# Crystals that contain ruthenium compared by formation energy, density, density of states near the Fermi level and Fermi velocity

None of the numbers in this table were measured. They are the formation energy, density, density of states near the Fermi level and Fermi velocity of 7 crystals that contain ruthenium, computed with LDA in VASP.

```
crystal  structure  formation energy (eV/atom)  density (g/cm³)  DOS within 0.2 eV of the Fermi level (states/eV per atom)  mean Fermi velocity (×10⁵ m/s)
NbRuN2        R-3m                      −0.595              9.5                                                        0.4                             5.7
Ta2CuRu     I4/mmm                      −0.058             14.9                                                        0.7                             4.8
AlRu          R-3m                      −0.353              7.9                                                        0.7                             4.5
NiRu2        P-3m1                       0.156             11.7                                                        1.4                             3.7
Ru2AsS        Pmm2                      −0.086              8.7                                                        0.5                             3.6
NiRhRu2       P3m1                       0.047             12.0                                                        1.1                             3.5
NiCuRu2       P3m1                       0.132             11.1                                                        1.0                             3.3
```

Crystals with a higher density of states near the Fermi level tend to have a higher formation energy as well. One exception is AlRu. Its density of states near the Fermi level of 0.7 states/eV per atom is higher than the 0.5 states/eV per atom of Ru2AsS, but its formation energy, at −0.353 eV/atom, is lower than that of Ru2AsS, at −0.086 eV/atom. No crystal here exceeds NiRu2 in formation energy, which reaches 0.156 eV/atom, and none falls below NbRuN2, at −0.595 eV/atom.